For 18 films that contain carbon, the work function, density of states near the Fermi level and surface energy below were calculated with PBE in GPAW.

```
crystal,crystal structure,film,work function (eV),DOS within 0.2 eV of the Fermi level (states/eV per atom),surface energy (J/m²)
GePb2C(10-10),P6_3mc,10.7 Å,4.308,0.4,0.3
CaAl2C2(110),P2/m,10.0 Å,3.304,0.2,0.4
Si6SnC(11-20),R3m,7.5 Å,4.511,0.2,0.8
Y2C(11-20),R-3m,3.6 Å,2.642,0.9,1.1
AlWCN(11-20),P3m1,7.8 Å,4.174,0.3,1.7
TiMoC(100),I-4m2,4.3 Å,3.914,0.7,2.0
Hf4CN(010),Cmmm,7.6 Å,3.422,0.8,2.1
LuNi2B2C(100),I4/mmm,3.5 Å,4.522,0.5,2.1
Nb2CS(010),Imm2,7.9 Å,4.406,0.7,2.3
MoC(10-10),NiAs type,5.0 Å,4.500,0.8,2.3
TaNbC2(11-20),P-6m2,7.4 Å,4.098,0.5,2.3
Nb2CO(11-20),P-6m2,9.0 Å,4.012,0.6,2.5
Ti6CN5(100),C2/m,4.5 Å,3.139,0.4,2.7
SiC(10-10),NiAs type,12.5 Å,5.904,0.4,3.0
Nb2C(10-10),CdI2 type,13.6 Å,3.254,0.7,3.1
ZrHfC2(11-20),R-3m,9.9 Å,3.353,0.3,3.4
Ta2NbC3(001),Immm,4.8 Å,4.190,0.7,3.5
Hf5NbC6(010),C2/m,4.9 Å,3.498,0.5,3.6
```

Knowing the density of states near the Fermi level of a crystal in this table says little about its surface energy. The surface energy averages 2.9 J/m² over the 6 crystals that contain niobium and 1.8 J/m² over all others. The surface energy ranges from 0.3 J/m² for GePb2C(10-10) to 3.6 J/m² for Hf5NbC6(010).